## Values of maximum atomic spin moment, maximum gap near the Fermi level and maximum shift of a host atom for a set of indium vacancies

Each row of the table is one of 8 indium vacancies. The maximum atomic spin moment, maximum gap near the Fermi level and maximum shift of a host atom are given for each. The calculations used PBE and were run in VASP 6.6.1.

| crystal | crystal structure | defect | max. spin moment of an atom (μB) | max. gap near the Fermi level (eV) | max. shift of a host atom (Å) |
|---|---|---|---|---|---|
| Al2GaInN4 | P-42m | In vacancy, cell of 31 atoms | 0.43 | 1.0 | 0.05 |
| AlInCdO4 | Imma | In vacancy, cell of 27 atoms | 0.36 | 1.2 | 0.19 |
| Ga3InN4 | P6_3mc | In vacancy, cell of 31 atoms | 0.50 | 0.4 | 0.19 |
| GaIn3O6 | R3 | In vacancy (site 1 of 3), cell of 39 atoms | 0.39 | 1.2 | 0.21 |
| Al2GaIn3N6 | Cm | In vacancy (site 1 of 3), cell of 35 atoms | 0.44 | 0.3 | 0.21 |
| AlGaInN3 | Pmm2 | In vacancy (site 2 of 2), cell of 23 atoms | 0.47 | 0.4 | 0.26 |
| ScIn3O6 | R3 | In vacancy (site 3 of 3), cell of 29 atoms | 0.52 | 1.7 | 0.29 |
| InBiSe3 | – | In vacancy, sheet, cell of 19 atoms | 0.24 | 0.9 | 0.39 |

Look at the maximum shift of a host atom and maximum gap near the Fermi level columns side by side. No clear trend appears in this set. In this set, the In vacancy in InBiSe3 has the largest maximum shift of a host atom: 0.39 Å. The In vacancy in Al2GaInN4 lies at the other end, with 0.05 Å.